This table brings together the densities of states near the Fermi level of 8 crystals of space group P4/mmm. The numbers come from calculations with LDA in GPAW 26.7.0. The crystal structures were relaxed beforehand with PBEsol. The mean atomic mass listed for each crystal is fixed by its formula and is not an outcome of the calculations.

| crystal | mean atomic mass (u) | DOS within 0.2 eV of the Fermi level (states/eV per atom) |
|---|---|---|
| Pt7Rh | 183.6 | 1.08 |
| CuAg2Rh | 95.5 | 0.88 |
| Ta3AlRu2 | 128.7 | 0.70 |
| Al3Rh | 46.0 | 0.39 |
| Sr2ZrTiSe6 | 78.8 | 0.27 |
| Y2PCl3 | 52.5 | 0.25 |
| Al4NiCu3 | 44.7 | 0.23 |
| Sr2TiBiO6 | 52.8 | 0.10 |

There is a general tendency for a higher density of states near the Fermi level to come with a higher mean atomic mass, with some exceptions. Compare Sr2TiBiO6 with Al3Rh: the mean atomic mass is higher for Sr2TiBiO6 (52.8 u against 46.0 u), while the density of states near the Fermi level is lower (0.10 states/eV per atom against 0.39 states/eV per atom). Averaged over the 3 crystals that contain rhodium, the density of states near the Fermi level is 0.78 states/eV per atom. For the others it is 0.31 states/eV per atom. Pt7Rh stands out with the highest density of states near the Fermi level in the table (1.08 states/eV per atom), and Sr2TiBiO6 has the lowest density of states near the Fermi level (0.10 states/eV per atom).